## Crystals of space group P-62m and their longitudinal speed of sound, elastic constant C44 and elastic constant C11

Calculations with PET-OMat-S, run in UPET, provide the longitudinal speed of sound, elastic constant C44 and elastic constant C11 of the 12 crystals of space group P-62m listed below.

| crystal | longitudinal speed of sound (km/s) | C44 (GPa) | C11 (GPa) |
|---|---|---|---|
| NbMoSi | 6.8 | 128.6 | 361.3 |
| TiMoSi | 6.9 | 90.2 | 312.3 |
| MnFeP | 6.7 | 113.4 | 298.9 |
| TiWGe | 5.1 | 86.2 | 295.0 |
| Ti3Ta3SiGe2 | 5.4 | 106.3 | 288.1 |
| CoPdSi | 5.8 | 103.3 | 271.0 |
| HfTiSi | 5.4 | 96.9 | 231.7 |
| MnPdSi | 5.2 | 76.6 | 188.9 |
| TiCrSb | 4.5 | 50.1 | 162.7 |
| YAlPt | 4.2 | 52.0 | 141.5 |
| Y3TiO6 | 6.1 | 23.1 | 139.3 |
| YMgPt | 3.9 | 37.3 | 114.4 |

As a rule, those crystals whose elastic constant C44 is higher also have an elastic constant C11 that is higher. Not every crystal fits. Ti3Ta3SiGe2 has a higher elastic constant C44 than TiMoSi (106.3 GPa against 90.2 GPa), but a lower elastic constant C11 (288.1 GPa against 312.3 GPa). Similarly, whereas CoPdSi has a higher elastic constant C44 than TiWGe (103.3 GPa and 86.2 GPa respectively), the elastic constant C11 of CoPdSi is lower than that of TiWGe, with values of 271.0 GPa and 295.0 GPa. At the upper end of the range of elastic constants C44 stands NbMoSi with 128.6 GPa, and at the lower end Y3TiO6 with 23.1 GPa. Averaged over the 3 crystals that contain yttrium, the elastic constant C44 is 37.5 GPa. For the remaining crystals the average is 94.6 GPa.